### Computed band gaps for crystals that contain selenium

The band gaps below are computed values. We got them with GLLB-SC in GPAW 26.7.0, for 8 crystals that contain selenium. We didn't relax the structures in this step. They'd been relaxed with r2SCAN before. One column doesn't come from the calculations: the mean atomic mass. You get that from the formula.

| crystal | structure | mean atomic mass (u) | band gap (eV) |
|---|---|---|---|
| TiGeSn2Se4S4 | C2 | 67 | 2.1 |
| Mg5PbTe2Se4 | Cm | 75 | 3.3 |
| SiSnSe4 | I-4 | 77 | 2.9 |
| Zn4Te2SeS | P-42m | 78 | 1.8 |
| Ga4SnSe7 | Pc | 79 | 2.8 |
| ZnCd2Se3 | I-4m2 | 88 | 1.5 |
| Ge3Te2Se | P-3m1 | 92 | 0.6 |
| InAgSe2 | I-42d | 95 | 0.6 |

Here's a pair worth a look. Mean atomic mass: 77 u for SiSnSe4, 78 u for Zn4Te2SeS. Close. Band gap: 2.9 eV and 1.8 eV. Not close. Put the mean atomic mass next to the band gap. Mostly, when one goes up, the other goes down.

The trend isn't perfect. Compare SiSnSe4 with TiGeSn2Se4S4. Mean atomic mass: 77 u and 67 u. Band gap: 2.9 eV and 2.1 eV. So SiSnSe4 has the higher mean atomic mass, but its band gap is larger. Average the band gap over the 3 crystals that contain tin. You get 2.6 eV. Over the rest, 1.6 eV.